### Comparing formation energy and minimum direct gap across crystals of space group P-6m2

We calculated the formation energy and minimum direct gap of 6 crystals of space group P-6m2 with PBE. The calculations were run in GPAW. The results are in the table. The mean atomic mass is fixed by the formula. The calculations do not change it.

```
crystal    formation energy (eV/atom)  mean atomic mass (u)  minimum direct gap (eV)
Ba6SiTeN2                       -0.66                100.77                    0.429
Mg2TeSe                         -1.00                 63.80                    1.290
Y2ZrS2N2                        -1.47                 51.60                    0.906
Al2CuAuO4                       -1.92                 47.31                    2.075
K6AsP                           -0.28                 42.56                    0.249
Be2AlN2Cl                       -0.75                 18.08                    2.011
```

There is a trend in the table. Crystals with a larger minimum direct gap tend to have a lower formation energy. The trend does not hold for Be2AlN2Cl and Y2ZrS2N2. Be2AlN2Cl has a minimum direct gap of 2.011 eV and Y2ZrS2N2 one of 0.906 eV. Still, the formation energy of Be2AlN2Cl is higher: -0.75 eV/atom against -1.47 eV/atom. Of all the crystals, K6AsP has the highest formation energy (-0.28 eV/atom). Al2CuAuO4 has the lowest formation energy (-1.92 eV/atom).